For 13 crystals of space group Pm that contain oxygen, the band gaps were calculated with r2SCAN in the unnamed code and collected in the table below. The crystal structures had been relaxed beforehand with PBE. Mean atomic masses were taken from the composition given by each formula and were not part of the calculated results.

<table>
<tr><th>crystal</th><th>band gap (eV)</th><th>mean atomic mass (u)</th></tr>
<tr><td>ZrHfSi2O8</td><td>4.7</td><td>37.8</td></tr>
<tr><td>LaY3O6</td><td>4.5</td><td>50.2</td></tr>
<tr><td>ZrHfTi2O8</td><td>3.7</td><td>41.1</td></tr>
<tr><td>Zr2HfTiO8</td><td>2.7</td><td>44.7</td></tr>
<tr><td>BaSrTi2O6</td><td>2.7</td><td>41.7</td></tr>
<tr><td>ScAl2InCd2O8</td><td>2.0</td><td>40.5</td></tr>
<tr><td>MgZn3Sn2O8</td><td>1.9</td><td>41.8</td></tr>
<tr><td>Mg3CdGe4O8</td><td>1.8</td><td>37.7</td></tr>
<tr><td>Mg3Zn4CdO8</td><td>1.7</td><td>35.9</td></tr>
<tr><td>CdNi3Ge4O8</td><td>0.0</td><td>44.2</td></tr>
<tr><td>Cr3WO8</td><td>0.0</td><td>39.0</td></tr>
<tr><td>TiRuW2O8</td><td>0.0</td><td>53.7</td></tr>
<tr><td>SrEuO2</td><td>0.0</td><td>67.9</td></tr>
</table>

The mean atomic mass was almost equal for Zr2HfTiO8 (44.7 u) and CdNi3Ge4O8 (44.2 u), whereas the band gap was distinctly different (2.7 eV and 0.0 eV). The mean atomic mass and the band gap showed no evident connection among these crystals. For the 3 crystals that contain zirconium, the mean band gap came to 3.7 eV. The remaining crystals averaged 1.5 eV.